Here 9 single layers are set side by side by their minimum direct gap, mean nearest-neighbour distance and electron affinity. Every value was computed with r2SCAN using GPAW.

<table>
<tr><th>crystal</th><th>minimum direct gap (eV)</th><th>mean nearest-neighbour distance (Å)</th><th>electron affinity (eV)</th></tr>
<tr><td>TiSe2</td><td>0.34</td><td>2.5556</td><td>5.45</td></tr>
<tr><td>PbBi2Te4</td><td>1.50</td><td>3.1360</td><td>4.32</td></tr>
<tr><td>PtSnSe4</td><td>1.50</td><td>2.5529</td><td>4.74</td></tr>
<tr><td>HgGeBr6</td><td>1.79</td><td>2.5420</td><td>5.39</td></tr>
<tr><td>Pt2SnS6</td><td>2.11</td><td>2.4075</td><td>4.73</td></tr>
<tr><td>HgBr2</td><td>2.59</td><td>2.6643</td><td>4.76</td></tr>
<tr><td>GaP</td><td>2.67</td><td>2.2573</td><td>3.75</td></tr>
<tr><td>MgBr2</td><td>5.27</td><td>2.5138</td><td>2.49</td></tr>
<tr><td>HfO2</td><td>5.67</td><td>2.1000</td><td>2.81</td></tr>
</table>

At one end of the range stands PbBi2Te4, whose mean nearest-neighbour distance of 3.1360 Å is the largest here. At the other end is HfO2, with 2.1000 Å. There is a general trend linking the two properties. Crystals whose mean nearest-neighbour distance is larger mostly have a minimum direct gap that is smaller.

Not every crystal follows suit. Although HgBr2 exceeds PtSnSe4 in mean nearest-neighbour distance, with 2.6643 Å against 2.5529 Å, its minimum direct gap of 2.59 eV is larger than that of PtSnSe4, which is 1.50 eV. Close as PtSnSe4 and MgBr2 are in mean nearest-neighbour distance (2.5529 Å and 2.5138 Å), they stand well apart in minimum direct gap: 1.50 eV for PtSnSe4, 5.27 eV for MgBr2.